## Survey of mean nearest-neighbour distance and Fermi velocity in crystals of the CsCl type

The table lists the mean nearest-neighbour distance and Fermi velocity of 8 crystals of the CsCl type, calculated with r2SCAN in GPAW 26.7.0.

| crystal | mean nearest-neighbour distance (Å) | mean Fermi velocity (×10⁵ m/s) |
|---|---|---|
| PtRu | 2.6795 | 4.31 |
| MgCu | 2.7065 | 12.13 |
| AlAu | 2.7610 | 11.60 |
| TaMo | 2.7898 | 7.59 |
| YCu | 2.9994 | 6.27 |
| LuAu | 3.0361 | 7.90 |
| HfSb | 3.0584 | 4.91 |
| NaPb | 3.2857 | 13.26 |

No clear relation between mean nearest-neighbour distance and Fermi velocity is apparent in this table. Of all entries, NaPb has the largest mean nearest-neighbour distance, at 3.2857 Å. PtRu has the smallest, at 2.6795 Å.